### Calculated minimum direct gaps of crystals of two elements

We calculated the minimum direct gaps of 7 crystals of two elements with r2SCAN, using Quantum ESPRESSO 7.5, and the results are listed below. The crystal structures had been relaxed with r2SCAN+rVV10 before these calculations. Unlike the other columns, the mean atomic mass is taken from the formula and not from the calculations.

| crystal | mean atomic mass (u) | minimum direct gap (eV) |
|---|---|---|
| NiO2 (CdI2 type) | 30.2 | 1.27 |
| AlN (P6_3/mmc) | 20.5 | 3.03 |
| BN (P6_3/mmc) | 12.4 | 4.20 |
| TiS2 (CdI2 type) | 37.3 | 0.70 |
| CrF6 (R-3) | 23.7 | 2.24 |
| CO2 (rutile) | 14.7 | 7.69 |
| CO2 (Cmce) | 14.7 | 7.79 |

The minimum direct gap ranges from 0.70 eV for TiS2 up to 7.79 eV for CO2 (Cmce). Crystals with a higher mean atomic mass tend to have a smaller minimum direct gap, though not in every case.

Not every pair follows this. For CO2 (Cmce) the mean atomic mass is 14.7 u and the minimum direct gap is 7.79 eV. For BN they are 12.4 u and 4.20 eV. So the higher mean atomic mass here comes with the larger minimum direct gap. The mean minimum direct gap is 5.58 eV for the 3 crystals that contain oxygen and 2.54 eV for all others.